## Crystals of space group P-6m2: Fermi velocity and density of states near the Fermi level

Calculations with revPBE in GPAW 26.7.0 supplied the Fermi velocity and density of states near the Fermi level shown for the 12 crystals of space group P-6m2 in this table. Atomic positions and cells were taken from a prior relaxation with PBE. The mean atomic mass needs no calculation of this kind, since it is fixed by the formula of each crystal.

| crystal | mean Fermi velocity (×10⁵ m/s) | DOS within 0.2 eV of the Fermi level (states/eV per atom) | mean atomic mass (u) |
|---|---|---|---|
| InCu2Sb | 9.736 | 0.3 | 90.92 |
| InAu2Sb | 9.436 | 0.4 | 157.63 |
| Cr2BiP | 3.760 | 0.5 | 85.99 |
| InAgPCl | 5.333 | 0.5 | 72.28 |
| WMoSb2 | 4.934 | 0.5 | 130.83 |
| InCuPCl | 4.402 | 0.6 | 61.20 |
| InNi2Sb | 6.051 | 0.6 | 88.49 |
| Cr2AsP | 3.476 | 0.6 | 52.47 |
| InCo2Sb | 4.201 | 0.8 | 88.61 |
| LiInPCl | 2.221 | 0.8 | 47.05 |
| Fe2CoPd | 2.359 | 1.2 | 69.26 |
| NaInPCl | 1.886 | 1.2 | 51.06 |

- The highest Fermi velocity in the set belongs to InCu2Sb (9.736 ×10⁵ m/s), and the lowest belongs to NaInPCl (1.886 ×10⁵ m/s).
- The Fermi velocity and the density of states near the Fermi level largely move against each other, and a lower density of states near the Fermi level is found mostly among the crystals whose Fermi velocity is higher.
- Compare InNi2Sb with Cr2BiP. The former has the higher Fermi velocity, 6.051 ×10⁵ m/s against 3.760 ×10⁵ m/s, but its density of states near the Fermi level is higher, 0.6 states/eV per atom against 0.5 states/eV per atom.
- Taking only the 5 crystals that contain antimony, the Fermi velocity averages 6.872 ×10⁵ m/s, whereas the others average 3.348 ×10⁵ m/s.

These results say nothing about whether each crystal can be made, and some of the structures exist only on paper.